Change in volume per atom and distance to the site's neighbours, calculated for point defects in crystals that contain magnesium

Calculated with PBE in VASP, the change in volume per atom and distance to the site's neighbours of 12 point defects in crystals that contain magnesium are listed here.

```
crystal    crystal structure                                                               defect  change in volume (%)  mean distance to neighbours (Å)
CaMgAsBr                Pmm2                                           Te-doped, cell of 32 atoms                  0.92                           2.9552
Mg2Ge           antifluorite                                           In-doped, cell of 24 atoms                  1.19                           2.8321
Mg2SnS4                 Pnma                                           Na-doped, cell of 28 atoms                  1.69                           2.8153
MgCdSe2                 P3m1                                                                25% P                 -1.90                           2.5859
MgTe                wurtzite                   12.5% P, −0.75% biaxial strain in the (0001) plane                 -2.48                           2.5305
MgCd2Te2S               Imm2                        25% Al, +2% biaxial strain in the (100) plane                 -2.26                           2.5027
MgZnAl4O8              F-43m                                           Pb-doped, cell of 28 atoms                  6.83                           2.2750
MgF2                  rutile  Ag-doped, +1.5% biaxial strain in the (001) plane, cell of 24 atoms                  3.03                           2.2214
Mg4SiSnO8              F-43m                                                              12.5% P                 12.05                           2.1396
Mg4Zn3O7                 R3m                                                             11.1% Ga                  1.40                           2.0888
MgZnO2                    Cm                                                               25% Fe                  0.37                           2.0025
MgZn3O4                 P3m1                                            N-doped, cell of 32 atoms                  0.12                           1.9866
```

Across these crystals, change in volume per atom and distance to the site's neighbours appear unrelated. Averaged over the 5 crystals that contain oxygen, the distance to the site's neighbours is 2.0985 Å, against 2.6347 Å for the rest.